Ionisation energy, electron affinity and band gap for films with (111) faces that contain silicon

Calculations with PBEsol in GPAW gave the ionisation energy, electron affinity and band gap shown here. The table contains 10 films with (111) faces that contain silicon.

```
crystal        crystal structure                               film  ionisation energy (eV)  electron affinity (eV)  band gap (eV)
Mg2Si(111)                     –            15 Å, Mg at the surface                    3.32                    2.94            0.4
Si(111)                  diamond                    9.4 Å, H-capped                    4.78                    3.78            1.0
Si3H(111)                      –    9 Å, H-capped, H at the surface                    4.78                    3.78            1.0
Si4H(111)                      –   13 Å, H-capped, H at the surface                    4.72                    3.86            0.9
Si3Br(111)                     –   9 Å, H-capped, Br at the surface                    5.29                    4.54            0.8
Mg3BeSi2(111)                  –            15 Å, Be at the surface                    4.80                    4.58            0.2
Si4Br(111)                     –  13 Å, H-capped, Br at the surface                    5.29                    4.60            0.7
Si3Cl(111)                     –   9 Å, H-capped, Cl at the surface                    5.67                    4.86            0.8
Si3F(111)                      –    9 Å, H-capped, F at the surface                    6.55                    5.78            0.8
Si4F(111)                      –   13 Å, H-capped, F at the surface                    6.56                    5.86            0.7
```

As a rule, a higher ionisation energy comes with a larger electron affinity. The trend is clear but not strict. Si(111) and Si4H(111) go against this tendency. Si(111) has the higher ionisation energy of the two (4.78 eV against 4.72 eV). Yet its electron affinity is smaller (3.78 eV against 3.86 eV).